# Calculated electron affinity, band gap and ionisation energy of films with (010) faces

Using revPBE as implemented in SIESTA, the electron affinity, band gap and ionisation energy were computed for 10 films with (010) faces. The table summarizes these values. All structures had first been relaxed using PBE, and these calculations start from the relaxed geometries.

| crystal | crystal structure | film | electron affinity (eV) | band gap (eV) | ionisation energy (eV) |
|---|---|---|---|---|---|
| Na2MnCl4(010) | Pbam | 6.0 Å | 2.92 | 2.30 | 5.22 |
| HfO2(010) | P2_1/c | 5.2 Å | 1.26 | 2.30 | 3.56 |
| Mg2CdO3(010) | Immm | 6.7 Å | 2.86 | 1.88 | 4.74 |
| Cs2CuAgO2(010) | C2/m | 8.9 Å | 1.00 | 1.09 | 2.09 |
| Ga3AsP2(010) | Imm2 | 17.8 Å | 3.89 | 1.06 | 4.96 |
| Ta2O5(010) | Pmmn | 19.7 Å | 4.31 | 1.00 | 5.31 |
| BaAu2PbO4(010) | C2/m | 3.8 Å | 4.43 | 0.62 | 5.05 |
| Ti2SiTe6(010) | C2/m | 3.6 Å | 4.43 | 0.48 | 4.91 |
| BaAl2Si2(010) | Pnma | 8.5 Å | 2.79 | 0.47 | 3.26 |
| YSc2N3(010) | Immm | 9.4 Å | 2.71 | 0.18 | 2.89 |

- As a rule, though not without exceptions, the crystals whose ionisation energy is higher are also those whose electron affinity is larger.
- The comparison of Na2MnCl4(010) with Ti2SiTe6(010) runs against this pattern. Although Na2MnCl4(010) has a higher ionisation energy (5.22 eV versus 4.91 eV), its electron affinity of 2.92 eV is smaller than that of Ti2SiTe6(010) (4.43 eV).
- Little separates Na2MnCl4(010) and Ta2O5(010) in ionisation energy (5.22 eV and 5.31 eV), but their electron affinity clearly differs, at 2.92 eV and 4.31 eV respectively.